Computed density of states near the Fermi level and surface energy of selected films that contain mercury

Listed here are 8 films that contain mercury together with their density of states near the Fermi level and surface energy, each obtained from a PBE calculation in the unnamed plane-wave code.

```
crystal            crystal structure    film  DOS within 0.2 eV of the Fermi level (states/eV per atom)  surface energy (J/m²)
TiCo2Hg(110)                 Heusler   4.3 Å                                                       1.10                    1.4
FeHgPt2(110)                  P4/mmm   6.1 Å                                                       0.70                    1.3
SrAg2Hg(001)                    Cmcm  11.3 Å                                                       0.52                    0.6
Sr3Hg2(100)                   P4/mbm   4.6 Å                                                       0.76                    0.5
Au9HgSn2(100)                     C2   8.8 Å                                                       0.31                    0.4
GaHg2PtPb2(11-20)               R-3m   4.7 Å                                                       0.55                    0.3
NaHg2(11-20)                  P6/mmm  10.3 Å                                                       0.39                    0.3
MgHgS2(110)                   P4/mmm  13.6 Å                                                       0.21                    0.2
```

Of all entries, MgHgS2(110) has the lowest density of states near the Fermi level at 0.21 states/eV per atom, and TiCo2Hg(110) the highest at 1.10 states/eV per atom. As a rule, though with some exceptions, the crystals with the higher densities of states near the Fermi level also have the higher surface energies. Not every pair follows the pattern. For GaHg2PtPb2(11-20) and Au9HgSn2(100), the densities of states near the Fermi level are 0.55 states/eV per atom and 0.31 states/eV per atom, so GaHg2PtPb2(11-20) has the higher density of states near the Fermi level, yet the surface energies are 0.3 J/m² and 0.4 J/m², and the surface energy of GaHg2PtPb2(11-20) is the lower one.